Using the unnamed code with r2SCAN+D4, we computed the band gap, volume per atom and lattice parameter b of 8 crystals of space group Pm that contain sulfur, and the table reports the results.

| crystal | band gap (eV) | volume per atom (Å³) | b (Å) |
|---|---|---|---|
| Zn8TeSe3S4 | 1.31 | 21.532 | 3.9369 |
| MgZnCd2S4 | 2.25 | 22.949 | 4.0085 |
| Zn4Cd4TeSe3S4 | 0.95 | 24.356 | 4.0850 |
| Bi4SeS5 | 0.96 | 26.879 | 4.0386 |
| Cd8TeSe3S4 | 0.66 | 27.458 | 4.2682 |
| Bi4Se5S | 0.80 | 28.858 | 4.1269 |
| In4Se3S | 0.95 | 29.046 | 3.9904 |
| In4TeSe2S | 0.86 | 30.793 | 4.0663 |

Among these crystals, Cd8TeSe3S4 has the largest lattice parameter b, 4.2682 Å, and Zn8TeSe3S4 the smallest, 3.9369 Å. Crystals with a larger lattice parameter b tend to have a smaller band gap, although the trend is not strict.

Bi4SeS5 runs against this trend. Its lattice parameter b is larger than that of In4Se3S (4.0386 Å against 3.9904 Å), yet its band gap is larger (0.96 eV against 0.95 eV). A mean lattice parameter b of 4.1206 Å is found for the 3 crystals that contain cadmium, compared with 4.0318 Å for the rest.

It should be kept in mind that these calculations do not establish whether every crystal listed can be made. Some exist only on paper.